### Table of Drude plasma energy, density of states near the Fermi level and product of resistivity and mean free path: crystals of two elements

The table lists Drude plasma energy, density of states near the Fermi level and product of resistivity and mean free path for 17 crystals of two elements, calculated with WC in FLEUR MaX-R8.1. Before these calculations, each structure was relaxed with PBEsol. The mean atomic mass is not a calculated result. It follows from the formula.

```
crystal  structure  Drude plasma energy (eV)  DOS within 0.2 eV of the Fermi level (states/eV per atom)  resistivity × mean free path (×10⁻¹⁶ Ω m²)  mean atomic mass (u)
LaHg     CsCl type                       4.9                                                      1.379                                       9.986                169.75
LaZn     CsCl type                       5.1                                                      1.003                                      10.634                102.14
TaMo          Cmmm                       8.0                                                      0.662                                       6.437                138.45
WMo           Cmmm                       8.2                                                      0.530                                       6.877                139.90
LuAu     CsCl type                       5.9                                                      0.479                                      11.494                185.97
VH2       fluorite                       5.2                                                      0.456                                       7.053                 17.65
GaNi     CsCl type                       7.3                                                      0.427                                       6.995                 64.21
AlNi     CsCl type                       7.3                                                      0.413                                       7.242                 42.84
AlCo     CsCl type                       4.0                                                      0.405                                      17.164                 42.96
MoP        WC type                       5.5                                                      0.387                                      11.060                 63.46
NbC      rock salt                       7.6                                                      0.359                                       7.064                 52.46
AlAg          R-3m                       8.1                                                      0.347                                       8.507                 67.43
LiAg     CsCl type                       7.7                                                      0.290                                       9.423                 57.41
TiRu     CsCl type                       5.0                                                      0.255                                      14.420                 74.47
TiC      rock salt                       3.6                                                      0.150                                      23.613                 29.94
ScAs     rock salt                       3.1                                                      0.137                                      37.755                 59.94
YAs      rock salt                       2.5                                                      0.117                                      56.123                 81.91
```

The highest Drude plasma energy belongs to WMo (8.2 eV), the lowest to YAs (2.5 eV). Crystals with a larger product of resistivity and mean free path mostly have a lower Drude plasma energy. Compare AlAg with GaNi. With 8.507 ×10⁻¹⁶ Ω m², AlAg has the larger product of resistivity and mean free path (against 6.995 ×10⁻¹⁶ Ω m²), yet its Drude plasma energy of 8.1 eV is higher than the 7.3 eV of GaNi.